### Films that contain oxygen: calculated mean nearest-neighbour distance and surface energy

The table lists mean nearest-neighbour distance and surface energy for 18 films that contain oxygen. All values were calculated with MACE-MPA-0+D3(BJ) in MACE.

| crystal | crystal structure | film | mean nearest-neighbour distance (Å) | surface energy (J/m²) |
|---|---|---|---|---|
| SnSiO4(010) | Pc | 16.0 Å | 1.692 | 0.797 |
| CdSeO4(100) | Pmn2_1 | 6.6 Å | 1.766 | 0.547 |
| Na4IrO4(001) | I4/m | 4.7 Å | 2.074 | 0.754 |
| SiPbO4(100) | Pmn2_1 | 4.5 Å | 1.832 | 0.900 |
| KLaTiO4(100) | P4/nmm | 9.5 Å | 2.111 | 1.099 |
| Li2TaSbO6(11-20) | R-3 | 7.8 Å | 1.920 | 1.555 |
| Al2O3(0001) | R-3c | 6.6 Å | 1.783 | 1.929 |
| InCuO2(11-20) | R-3m | 5.0 Å | 1.905 | 1.159 |
| HfO2(001) | P4_2/mnm | 4.8 Å | 1.999 | 2.541 |
| TiO2(001) | I4_1/amd | 11.9 Å | 1.943 | 1.262 |
| TiVO4(010) | Pmn2_1 | 3.7 Å | 1.829 | 0.763 |
| SnO2(100) | rutile | 7.3 Å | 2.046 | 1.477 |
| MgSnO3(11-20) | R-3 | 5.2 Å | 2.015 | 1.612 |
| ZrGeO4(100) | Cmmm | 6.5 Å | 1.904 | 0.849 |
| Nb2O5(100) | C2/m | 19.5 Å | 1.884 | 0.928 |
| SrCaTi2O6(100) | I-42m | 5.4 Å | 1.959 | 1.154 |
| Y2Si2O7(010) | P2_1/c | 10.8 Å | 1.743 | 1.291 |
| LiNbO3(0001) | R-3 | 14.2 Å | 1.940 | 0.694 |

The mean nearest-neighbour distance ranges from 1.692 Å for SnSiO4(010) to 2.111 Å for KLaTiO4(100). The mean nearest-neighbour distance and the surface energy show no clear relation in this table. Consider HfO2(001) and MgSnO3(11-20). Their mean nearest-neighbour distance is almost equal, at 1.999 Å and 2.015 Å. Their surface energy is not, at 2.541 J/m² and 1.612 J/m².